## Maximum gap near the Fermi level and maximum atomic spin moment, computed for point defects in crystals that contain oxygen

We calculated maximum gap near the Fermi level and maximum atomic spin moment for 7 point defects in crystals that contain oxygen with DD-PBE0, using the unnamed plane-wave code, and put the results in the table below. The geometries come from an earlier relaxation with HSE06.

| crystal | crystal structure | defect | max. gap near the Fermi level (eV) | max. spin moment of an atom (μB) |
|---|---|---|---|---|
| HfSiO4 | I4_1/amd | Ru-doped, cell of 48 atoms | 3.0 | 1.10 |
| Al4Bi2O9 | Pbam | Ge-doped, cell of 30 atoms | 2.8 | 0.18 |
| Y2O3 | P-3m1 | P-doped, cell of 45 atoms | 2.7 | 0.58 |
| Nb2O5 | C2/c | H-doped, cell of 28 atoms | 2.6 | 0.39 |
| Ba2LaTaO6 | R-3 | N-doped, cell of 30 atoms | 2.6 | 0.70 |
| SnO2 | P4_2/mnm | Ir-doped, cell of 24 atoms | 2.5 | 0.60 |
| TiBi2O5 | Cmc2_1 | P-doped, cell of 32 atoms | 1.9 | 0.47 |

The largest maximum atomic spin moment in the table belongs to Ru-doped HfSiO4, at 1.10 μB, and the smallest to Ge-doped Al4Bi2O9, at 0.18 μB. If you try to line up maximum gap near the Fermi level against maximum atomic spin moment here, no pattern really shows up.